Listed in the table are the effective hole mass, effective electron mass and minimum direct gap of 10 crystals of space group R-3m, computed with LAK using the VASP 6.6.1 code. The structures themselves come from an earlier relaxation with PBE, not from the method used for the properties. The mean atomic mass was not obtained from the calculations but simply worked out from each formula.

```
crystal     hole mass (mₑ)  electron mass (mₑ)  mean atomic mass (u)  minimum direct gap (eV)
HgPb3Se4               0.6               0.235                142.26                    1.045
MgPb3Se4               0.2               0.282                120.22                    1.241
BaMgSe2                0.4               0.449                 79.89                    2.890
YbZnS2                 0.7               0.343                 75.64                    3.589
Zr3Hf2O10              0.7               1.078                 52.71                    4.272
ScInN2                 0.4               0.754                 46.95                    3.142
Sc2Ga2InN5             0.8               0.425                 41.42                    2.139
Si3Ge3N8               0.7               0.339                 29.59                    2.619
Mg3Zn2O5               1.3               0.355                 28.37                    3.125
Sc3AlN4                0.4               0.337                 27.23                    2.151
```

A larger effective electron mass and a larger minimum direct gap tend to go together in these crystals, even if not every crystal fits the pattern. Look at BaMgSe2 and YbZnS2 to see that the rule is not strict: BaMgSe2 has a larger effective electron mass (0.449 mₑ against 0.343 mₑ), but a smaller minimum direct gap (2.890 eV against 3.589 eV). Comparing Sc2Ga2InN5 with Si3Ge3N8 gives another counterexample. The effective electron mass of Sc2Ga2InN5, at 0.425 mₑ, is larger than the 0.339 mₑ of Si3Ge3N8, whereas its minimum direct gap, at 2.139 eV, is smaller than the 2.619 eV found for Si3Ge3N8. The effective electron mass is largest for Zr3Hf2O10 (1.078 mₑ) and smallest for HgPb3Se4 (0.235 mₑ). Compare YbZnS2 and Sc3AlN4. Their effective electron mass is very similar, 0.343 mₑ against 0.337 mₑ, while the minimum direct gap is 3.589 eV for YbZnS2 and 2.151 eV for Sc3AlN4.